## Crystals that contain zinc: volume per atom and band gap

This table gathers calculated volume per atom and band gap for 11 crystals that contain zinc. The calculations were done in ABINIT with PBE.

| crystal | structure | volume per atom (Å³) | band gap (eV) |
|---|---|---|---|
| TiZn | CsCl type | 15.57 | 0.0 |
| ZnBeSe2 | I-42d | 20.21 | 2.4 |
| TiZnRh2 | Heusler | 14.19 | 0.0 |
| ZnIn2Se4 | I-42m | 28.45 | 0.8 |
| ZnO | rock salt | 10.13 | 0.8 |
| ZnGa2S4 | I-4 | 21.65 | 2.2 |
| MgZnO2 | P-4m2 | 12.22 | 1.9 |
| ZnAg | CsCl type | 16.12 | 0.0 |
| TiZnIr2 | Heusler | 14.37 | 0.0 |
| ZnSnAs2 | I-42d | 26.28 | 0.0 |
| ZnF2 | rutile | 12.18 | 3.5 |

The volume per atom spans from 10.13 Å³ for ZnO to 28.45 Å³ for ZnIn2Se4. The band gap does not follow the volume per atom in any obvious direction for this set. With volumes per atom of 12.22 Å³ and 12.18 Å³, MgZnO2 and ZnF2 are nearly alike in this respect, yet the band gap of MgZnO2 is 1.9 eV and that of ZnF2 is 3.5 eV.

The band gaps here come from PBE, which usually gives smaller values than those measured.